Table of formation energy, density and mean nearest-neighbour distance for crystals that contain titanium

For 10 crystals that contain titanium, we calculated the formation energy, density and mean nearest-neighbour distance with PBE, using CP2K 2026.2. The results are collected in the table below. Volumes calculated with PBE tend to be slightly larger than measured ones, which makes the densities slightly too low.

| crystal | structure | formation energy (eV/atom) | density (g/cm³) | mean nearest-neighbour distance (Å) |
|---|---|---|---|---|
| ZrTiGe | R3m | -0.2353 | 5.71 | 2.579 |
| Ti3Al4 | C2/m | -0.2733 | 3.65 | 2.722 |
| TiTaVMoSi8 | Pmm2 | -0.2872 | 5.82 | 2.498 |
| Ti3MoSi4 | Pm | -0.6434 | 4.96 | 2.476 |
| Ti2HgN2 | P4mm | -0.8839 | 6.28 | 2.103 |
| Ti3Pt3Si2Ge | P-62m | -0.8840 | 10.23 | 2.519 |
| TiN | P6_3/mmc | -1.4746 | 5.18 | 2.141 |
| CaTi2PbTeO5 | Amm2 | -2.3033 | 5.16 | 2.064 |
| Ba2TiPbO6 | P4/mmm | -2.3298 | 6.91 | 2.215 |
| TiO2 | Pnma | -3.0173 | 2.61 | 1.838 |

Crystals with a higher formation energy tend to have a larger mean nearest-neighbour distance as well, though not necessarily without exceptions. Compare Ti3MoSi4 and Ti3Pt3Si2Ge. Ti3MoSi4 has the higher formation energy, -0.6434 eV/atom against -0.8840 eV/atom, yet the mean nearest-neighbour distance of Ti3MoSi4, at 2.476 Å, is smaller than the 2.519 Å of Ti3Pt3Si2Ge. At the top end of the mean nearest-neighbour distance values sits Ti3Al4 with 2.722 Å. At the bottom end is TiO2 with 1.838 Å.